## Table: minimum direct gaps of crystals that contain zinc

For 9 crystals that contain zinc, the minimum direct gaps were calculated with HSE06@PBE using GPAW 26.7.0, and the results are collected in the table below. Each crystal structure was first relaxed with PBEsol, and the calculations were then performed on the relaxed structures. The mean atomic mass needs no calculation, since it follows from the formula alone.

```
crystal      structure  minimum direct gap (eV)  mean atomic mass (u)
ZnSiO3             R-3                     6.06                    28
ZnSiO3            Ibam                     5.61                    28
Na2ZnSnO4         C2/m                     3.54                    37
MgZnSe2            R3m                     2.64                    62
Zn3In2Si3N8         Pm                     2.00                    39
Zn2CdSe3         I-4m2                     1.91                    80
Zn5CdO6           P3m1                     1.78                    45
Zn2Sn2AsP3          C2                     1.38                    67
Zn2HgSe2S        I-4m2                     1.38                    87
```

The minimum direct gap and the mean atomic mass broadly move in opposite directions. A crystal with a larger minimum direct gap will usually have a lower mean atomic mass, though not always. The trend does not hold everywhere. Compare MgZnSe2 and Zn3In2Si3N8, with a minimum direct gap of 2.64 eV and 2.00 eV respectively. Although MgZnSe2 has the larger minimum direct gap, its mean atomic mass of 62 u is higher than the 39 u found for Zn3In2Si3N8. Averaged over the 3 crystals that contain silicon, the minimum direct gap is 4.56 eV. The remaining crystals average 2.10 eV.